Crystals of space group Aem2: formation energy and band gap

Listed here are 11 crystals of space group Aem2 with their formation energy and band gap, calculated at the PBEsol level using GPAW 26.7.0. Unlike the other columns, the mean atomic mass was not calculated but derived from the formula of each crystal.

```json
[
  {"crystal": "ZnAg2SnTe4", "mean atomic mass (u)": 113.8, "formation energy (eV/atom)": -0.12, "band gap (eV)": 0.000},
  {"crystal": "MgAg2SnTe4", "mean atomic mass (u)": 108.6, "formation energy (eV/atom)": -0.26, "band gap (eV)": 0.000},
  {"crystal": "CaCu2GeTe4", "mean atomic mass (u)": 93.8, "formation energy (eV/atom)": -0.34, "band gap (eV)": 0.000},
  {"crystal": "Cd2GeSnAs4", "mean atomic mass (u)": 89.5, "formation energy (eV/atom)": -0.04, "band gap (eV)": 0.000},
  {"crystal": "AlInAg2Se4", "mean atomic mass (u)": 84.2, "formation energy (eV/atom)": -0.43, "band gap (eV)": 0.000},
  {"crystal": "MgIn2SnAs4", "mean atomic mass (u)": 84.0, "formation energy (eV/atom)": -0.23, "band gap (eV)": 0.000},
  {"crystal": "CuAg2AsSe4", "mean atomic mass (u)": 83.8, "formation energy (eV/atom)": -0.01, "band gap (eV)": 0.000},
  {"crystal": "Ag2SiPbS4", "mean atomic mass (u)": 72.4, "formation energy (eV/atom)": -0.30, "band gap (eV)": 0.248},
  {"crystal": "MgGa2SiAs4", "mean atomic mass (u)": 61.4, "formation energy (eV/atom)": -0.26, "band gap (eV)": 0.227},
  {"crystal": "ZnIn2S4", "mean atomic mass (u)": 60.5, "formation energy (eV/atom)": -0.64, "band gap (eV)": 1.403},
  {"crystal": "Mg2AlAgS4", "mean atomic mass (u)": 39.0, "formation energy (eV/atom)": -1.08, "band gap (eV)": 1.552}
]
```

- The formation energy ranges from -1.08 eV/atom for Mg2AlAgS4 to -0.01 eV/atom for CuAg2AsSe4.
- The table shows a general trend of lower formation energies in crystals with larger band gaps.
- Compared with AlInAg2Se4, MgGa2SiAs4 has a larger band gap, 0.227 eV against 0.000 eV. Its formation energy, however, is higher: -0.26 eV/atom for MgGa2SiAs4 and -0.43 eV/atom for AlInAg2Se4.
- The 3 crystals that contain sulfur have a mean formation energy of -0.67 eV/atom, and the others one of -0.21 eV/atom.